This entry lists 14 crystals of four elements together with their formation energy, shear modulus and density, which I obtained from MACE-MPA-0 calculations in MACE. Unlike the other columns, the mean atomic mass needs no calculation, since the formula fixes it.

```
crystal       structure  formation energy (eV/atom)  shear modulus (GPa)  density (g/cm³)  mean atomic mass (u)
RbLaSi2O6        P4/mmm                      −2.639                121.1            5.940                 37.65
YTi2TaO8          I-4m2                      −3.154                 36.5            5.362                 41.13
Zr2HfNb2O10        R-3m                      −3.087                 89.8            7.126                 47.12
Mn2Al2GaGe         P4mm                      −0.198                 45.8            5.671                 51.03
NaTiTa2O6         Fm-3m                      −2.440                 63.2            6.927                 52.88
Hf2Ti3NbC6         C2/m                      −0.858                189.7            8.205                 55.46
Ti2NiWSi4            Pm                      −0.464                 62.6            6.755                 56.33
ZrSiSnC          Pmn2_1                      −0.005                 38.9            6.179                 62.51
CoPdIr2Si8         Cmmm                      −0.418                 29.3            7.106                 64.54
Mn2CdFe4Ge         R-3m                       0.170                 39.2            8.379                 64.79
GaInBi2S6         P-6m2                      −0.386                  8.5            5.230                 79.49
Ba10Al10InSb       Pmm2                      −0.354                 18.1            4.358                 85.44
In2NiCuAg4         Pmm2                       0.025                 22.6            9.463                 97.92
BiSb3Te4Se2          Cm                      −0.221                 10.0            6.164                124.26
```

I see the mean atomic mass and the shear modulus moving in opposite directions in most cases: a crystal with a higher mean atomic mass usually has a lower shear modulus. An exception I find is Hf2Ti3NbC6, whose mean atomic mass (55.46 u) is higher than that of YTi2TaO8 (41.13 u) while its shear modulus (189.7 GPa) is higher than that of YTi2TaO8 (36.5 GPa). Hf2Ti3NbC6 and Ti2NiWSi4 have nearly the same mean atomic mass (55.46 u and 56.33 u), but clearly different values of shear modulus: 189.7 GPa and 62.6 GPa.